### Computed mean nearest-neighbour distance and density for a set of crystals that contain gold

The table below lists the mean nearest-neighbour distance and density of 14 crystals that contain gold, calculated with rev-vdW-DF2 in VASP 6.6.1. The mean atomic mass is derived from the formula alone and is included for reference.

```
crystal,mean nearest-neighbour distance (Å),mean atomic mass (u),density (g/cm³)
LiAuWCl6 (R3),2.397,66.7,4.93
AuO2 (R-3m),2.115,76.3,10.01
AuS2 (Fmmm),2.351,87.0,6.60
AuBIN (P3m1),1.876,87.2,7.72
LiTaAuBr6 (R3),2.579,96.0,5.91
Au2Rh2CS (P4mm),2.186,107.3,11.21
AlAuTeSe (P4/nmm),2.626,107.6,7.67
InAuO (Pma2),2.110,109.3,8.94
In3Au5O4 (Cm),2.093,116.1,9.93
Nb3Au (Cmmm),2.804,118.9,11.12
CoAuSn4 (C2/m),2.797,121.8,9.10
InAuPd (half-Heusler),2.733,139.4,11.05
InAu2 (P6_3/mmc),2.811,169.6,14.65
Au3Pt (Cu3Au type),2.883,196.5,19.25
```

At 2.883 Å, the mean nearest-neighbour distance of Au3Pt is the largest in the set. At the other end, AuBIN has a mean nearest-neighbour distance of 1.876 Å. On the whole, the mean nearest-neighbour distance tends to rise with the mean atomic mass. For In3Au5O4 and LiAuWCl6 the pattern is reversed: In3Au5O4 has the higher mean atomic mass (116.1 u vs 66.7 u) but the smaller mean nearest-neighbour distance (2.093 Å vs 2.397 Å). The calculations cannot confirm that all of these crystals can be made. Some have so far been described only on paper.